# Table of Debye temperature and mean nearest-neighbour distance for crystals of three elements

In the table, 13 crystals of three elements are given with their Debye temperature and mean nearest-neighbour distance, which were obtained from PBEsol calculations in VASP 6.6.1.

| crystal | elastic Debye temperature (K) | mean nearest-neighbour distance (Å) |
|---|---|---|
| Al2TeC (P-4m2) | 387 | 2.1796 |
| Al2Se2S (Cm) | 278 | 2.3317 |
| Ga2AsBr (Pmn2_1) | 161 | 2.4716 |
| Li2TiAl (Heusler) | 594 | 2.6590 |
| ZnHg2Te3 (P3m1) | 156 | 2.7261 |
| GaIn3P4 (Pmm2) | 320 | 2.4523 |
| PdIrSi2 (Pmm2) | 393 | 2.4439 |
| NaAg3Cl4 (Pm-3m) | 183 | 2.7339 |
| Na4HCl3 (Pm-3m) | 336 | 2.7515 |
| MgTiO3 (C2/m) | 644 | 1.8959 |
| Mg6SeS5 (P31m) | 322 | 2.4545 |
| BaCu2O2 (I4_1/amd) | 251 | 1.9855 |
| LiAlSi (half-Heusler) | 664 | 2.5546 |

For LiAlSi, a Debye temperature of 664 K is calculated, which is the highest in the table. The lowest Debye temperature is that of ZnHg2Te3, 156 K. Between Debye temperature and mean nearest-neighbour distance, no clear connection can be made out for these crystals. The 4 crystals that contain aluminium have a mean Debye temperature of 481 K, the others one of 307 K.